Below are mean nearest-neighbour distance, formation energy, density and density of states near the Fermi level for 11 crystals that contain nickel. Every value comes from PBE calculations done in CP2K. Whether every crystal listed here can actually be made is not settled by calculations like these, and some are known only on paper.

| crystal | mean nearest-neighbour distance (Å) | formation energy (eV/atom) | density (g/cm³) | DOS within 0.2 eV of the Fermi level (states/eV per atom) |
|---|---|---|---|---|
| Ti2Ni3PdSi2 (Pmm2) | 2.53 | -0.59 | 6.99 | 0.559 |
| La2AlGa3Ni2 (Amm2) | 2.66 | -0.58 | 6.43 | 0.700 |
| LuNi2B2C (I4/mmm) | 1.85 | -0.52 | 8.50 | 0.499 |
| NiPdGe (P4/nmm) | 2.43 | -0.44 | 9.35 | 0.184 |
| LuNiC2 (Amm2) | 1.82 | -0.36 | 9.19 | 0.276 |
| TiAl2Ni2W (Imm2) | 2.54 | -0.36 | 8.26 | 0.985 |
| Ni4SiGe (R-3m) | 2.31 | -0.25 | 7.04 | 0.429 |
| MnNi (P4/mmm) | 2.53 | -0.14 | 7.63 | 0.676 |
| Mn3NiN (P4/mmm) | 2.04 | -0.11 | 7.29 | 0.755 |
| CoNi3Ge4 (R3) | 2.45 | -0.10 | 8.21 | 0.601 |
| TaGa2Ni (I4/mmm) | 2.69 | 0.03 | 10.45 | 1.308 |

Sorting by mean nearest-neighbour distance roughly sorts by density of states near the Fermi level as well, with a larger mean nearest-neighbour distance usually meaning a higher density of states near the Fermi level. An exception is Ti2Ni3PdSi2 against Mn3NiN. Its mean nearest-neighbour distance is larger (2.53 Å against 2.04 Å), yet its density of states near the Fermi level is lower (0.559 states/eV per atom against 0.755 states/eV per atom). Although La2AlGa3Ni2 and TaGa2Ni hardly differ in mean nearest-neighbour distance (2.66 Å versus 2.69 Å), their density of states near the Fermi level values, 0.700 states/eV per atom and 1.308 states/eV per atom, are clearly different.